## A table of Young's modulus, Debye temperature and Poisson's ratio for crystals of space group R-3 that contain oxygen

In this example we computed the Young's modulus, Debye temperature and Poisson's ratio of 16 crystals of space group R-3 that contain oxygen. Every calculation used PBEsol and was run in the unnamed plane-wave code.

\begin{tabular}{lrrr}
\hline
crystal & Young's modulus (GPa) & elastic Debye temperature (K) & Poisson's ratio \\
\hline
MgSiO3 & 308.3 & 916.0 & 0.24 \\
ScAl3O6 & 288.0 & 856.8 & 0.24 \\
Mg3SeO6 & 206.4 & 689.6 & 0.25 \\
Sc2O3 & 212.6 & 680.0 & 0.26 \\
Li2NbSbO6 & 244.6 & 664.0 & 0.22 \\
MnNiC2O6 & 148.1 & 584.2 & 0.30 \\
Ca2LaRuO6 & 147.0 & 464.9 & 0.31 \\
La2MnNiO6 & 165.2 & 435.5 & 0.35 \\
Y2CdSiO6 & 133.7 & 427.5 & 0.34 \\
TaNbAg2O6 & 183.4 & 423.7 & 0.34 \\
MnFeC2O6 & 78.0 & 420.9 & 0.39 \\
La2CoCuO6 & 148.3 & 407.5 & 0.36 \\
CaLa2MnO6 & 130.5 & 404.2 & 0.34 \\
Lu3GaO6 & 181.9 & 394.6 & 0.32 \\
ZrZnO3 & 108.1 & 382.6 & 0.39 \\
CdPbO3 & 103.3 & 289.9 & 0.36 \\
\hline
\end{tabular}

Next we compared the Poisson's ratio with the Young's modulus. Crystals with a higher Poisson's ratio mostly had a lower Young's modulus, though not in every case. Not all crystals followed this. Compared with MnNiC2O6, TaNbAg2O6 had a higher Poisson's ratio, 0.34 against 0.30, and still a higher Young's modulus, 183.4 GPa against 148.1 GPa. Among the crystals, 4 contain manganese. Their mean Young's modulus was 130.4 GPa, while the others had a mean Young's modulus of 188.8 GPa.